Crystals that contain barium: density, effective electron mass, mean nearest-neighbour distance and band gap

Listed here are 11 crystals that contain barium with their density, effective electron mass, mean nearest-neighbour distance and band gap, as calculated with PBE+D3 in SIESTA.

```
crystal            density (g/cm³)  electron mass (mₑ)  mean nearest-neighbour distance (Å)  band gap (eV)
Ba3In2S3O3 (Imm2)             4.97                0.42                               2.4336            0.6
Ba5CdO6 (Pmmm)                6.22                0.45                               2.6483            1.4
Ba4SrCdO6 (Pmmm)              6.11                0.44                               2.5932            1.8
Ba2Sr3CdO6 (Pmm2)             5.80                0.42                               2.5269            1.8
BaS (rock salt)               4.28                0.40                               3.2022            2.3
BaO2 (I4/mmm)                 5.54                0.56                               1.9072            2.4
BaSrH3NO6 (P-6)               3.80                3.11                               1.3700            2.6
BaSnF4 (P4/nmm)               5.14                0.66                               2.3685            3.6
BaIF (P4/nmm)                 5.50                0.48                               2.9744            4.2
BaBrF (P4/nmm)                5.23                0.58                               2.9012            5.2
BaClF (P4/nmm)                4.61                0.63                               2.8290            5.9
```

The effective electron mass ranges from 0.40 mₑ for BaS to 3.11 mₑ for BaSrH3NO6. Where one crystal has a larger effective electron mass than another, its band gap is usually larger too. The band gap of Ba5CdO6 is smaller than that of BaS (1.4 eV against 2.3 eV), even though Ba5CdO6 has the larger effective electron mass (0.45 mₑ against 0.40 mₑ). I compared the 3 crystals that contain strontium with the remainder. Their mean effective electron mass is 1.32 mₑ, that of the others 0.52 mₑ.

Measured band gaps are usually larger than those calculated with PBE+D3.